Here we compare 18 point defects in crystals that contain silicon. For each, the table gives the change in volume per atom, density of states near the Fermi level and distance to the site's neighbours. These were calculated with r2SCAN, using the unnamed plane-wave code.

| crystal | crystal structure | defect | change in volume (%) | DOS within 0.4 eV of the Fermi level (states/eV per atom) | mean distance to neighbours (Å) |
|---|---|---|---|---|---|
| Nb2Si3C5 | P3m1 | 16.7% Sb | 11.326 | 0.267 | 2.4134 |
| PtSi | Pnma | 6.25% Pb | 2.996 | 0.249 | 2.8153 |
| CoSi | CsCl type | 12.5% Zn | 2.845 | 0.506 | 2.4761 |
| Ni8Si7Ge | Cm | 6.25% Ag | 2.464 | 0.290 | 2.5905 |
| Si2GeC | P3m1 | Sb-doped, cell of 36 atoms | 1.875 | 0.192 | 2.4592 |
| WSiGe | Cm | 6.67% Sb | 1.236 | 0.162 | 2.7357 |
| SiGe4Sn2Pb | Pm | 12.5% Bi | 1.198 | 0.195 | 2.7589 |
| Pd4SiGe3 | P2_1/m | 6.25% Au | 0.991 | 0.279 | 2.7855 |
| ThCoSi3 | I4mm | Al-doped, cell of 25 atoms | 0.828 | 0.359 | 2.3758 |
| YSi2 | I4_1/amd | Ge-doped, cell of 30 atoms | 0.655 | 0.408 | 2.4428 |
| AlCo2Si2 | P-3m1 | Mn-doped, cell of 30 atoms | 0.592 | 0.429 | 2.4565 |
| Mo3Si5Ge | Fmm2 | Al-doped, cell of 27 atoms | 0.565 | 0.204 | 2.6559 |
| WSi2 | I4/mmm | Pt-doped, cell of 48 atoms | 0.482 | 0.118 | 2.6479 |
| Pd2Si | P-62m | 5.56% Ge | 0.442 | 0.203 | 2.6402 |
| ThSi | Pnma | La-doped, cell of 32 atoms | 0.291 | 0.672 | 3.1535 |
| Pt2Si | I4/mmm | 6.25% Zn | 0.225 | 0.301 | 2.6962 |
| Pt8Si5Ge3 | Pm | Ga-doped, cell of 32 atoms | −0.384 | 0.239 | 2.6881 |
| RuSi | CsCl type | Mn-doped, cell of 32 atoms | −0.996 | 0.134 | 2.4493 |

There is no clear tendency linking the density of states near the Fermi level to the change in volume per atom here. The density of states near the Fermi level is highest for La-doped ThSi (0.672 states/eV per atom). It is lowest for Pt-doped WSi2 (0.118 states/eV per atom). Split the table into two groups. The 3 crystals that contain cobalt average 0.431 states/eV per atom in density of states near the Fermi level. The rest average 0.261 states/eV per atom.